**Density, volume per atom and formation energy of crystals that contain tungsten**

For 12 crystals that contain tungsten, the density, volume per atom and formation energy below were computed with r2SCAN+SOC using the unnamed plane-wave code.

```
crystal,structure,density (g/cm³),volume per atom (Å³),formation energy (eV/atom)
W3MoN4,P-6m2,14.4,10.2,-0.210
WMoN,Imma,13.4,12.1,-0.216
ZrVW2N2,Amm2,11.7,12.7,-0.565
Hf2TaWN2,P4mm,14.5,14.3,-0.525
W4Si3Ge5,Imm2,11.3,14.4,0.011
Zr2TaWN2,P4mm,10.8,14.8,-0.536
Ti3Ru2W,P4/mmm,9.8,14.9,-0.537
NbAl6W,P4/mmm,5.9,15.3,-0.302
W5Mo3,P4/mmm,15.9,15.8,0.005
Ti2AlW,P4_2/mmc,8.0,15.9,-0.150
AlWS4,C2/m,4.9,19.0,-0.794
AlGaW2S8,Cm,5.2,19.2,-0.687
```

At the extremes of volume per atom stand AlGaW2S8 with 19.2 Å³ and W3MoN4 with 10.2 Å³. Where the volume per atom is larger, the density tends to be lower. The trend fails for W5Mo3 against ZrVW2N2. With the larger volume per atom (15.8 Å³ against 12.7 Å³), W5Mo3 has the higher density (15.9 g/cm³ against 11.7 g/cm³). Larger volume per atom, yet higher density: the atoms of W5Mo3 are heavier on average than those of ZrVW2N2 (151 u against 90 u). A further exception concerns Hf2TaWN2 and WMoN. Although the volume per atom of Hf2TaWN2 is larger (14.3 Å³ against 12.1 Å³), its density is higher (14.5 g/cm³ against 13.4 g/cm³). Mean atomic mass is 125 u for Hf2TaWN2 and 98 u for WMoN. This difference is why Hf2TaWN2 is denser even with the larger volume per atom. Calculations of this kind leave open whether all these crystals can be made. Some are known only on paper.